Below are the change in volume per atom, substitution energy and distance to the site's neighbours of 9 cobalt-doped crystals. All values come from PET-OMat-S calculations run in UPET.

| crystal | crystal structure | defect | change in volume (%) | substitution energy (eV) | mean distance to neighbours (Å) |
|---|---|---|---|---|---|
| Si2Sn | P3m1 | Co-doped, cell of 48 atoms | -1.00 | 1.3 | 2.292 |
| Ge | P4_32_12 | Co-doped, cell of 48 atoms | -0.57 | 1.6 | 2.345 |
| FeSi | CsCl type | Co-doped, cell of 32 atoms | 0.23 | 0.2 | 2.402 |
| PtAs2 | Pa-3 | Co-doped, cell of 24 atoms | -2.01 | 0.9 | 2.408 |
| BaAl9Fe2 | P6/mmm | Co-doped, cell of 24 atoms | -0.49 | -0.7 | 2.480 |
| Sn | diamond | Co-doped, cell of 32 atoms | -2.72 | 1.7 | 2.504 |
| NiPd | R-3m | Co-doped, cell of 32 atoms | 0.02 | 0.1 | 2.645 |
| Rh | fcc | Co-doped, cell of 27 atoms | -0.66 | 0.3 | 2.679 |
| Au | fcc | Co-doped, cell of 27 atoms | -1.09 | 0.8 | 2.884 |

The largest and smallest values of change in volume per atom are found for Co-doped FeSi (0.23 %) and Co-doped Sn (-2.72 %) respectively. In general, a higher substitution energy goes with a smaller change in volume per atom in this table. One exception is Co-doped Ge compared with Co-doped Au. Its substitution energy of 1.6 eV exceeds the 0.8 eV of Co-doped Au, while its change in volume per atom of -0.57 % is larger than the -1.09 % of Co-doped Au.

All defects are neutral. Their energies refer to atoms exchanged with the pure elements.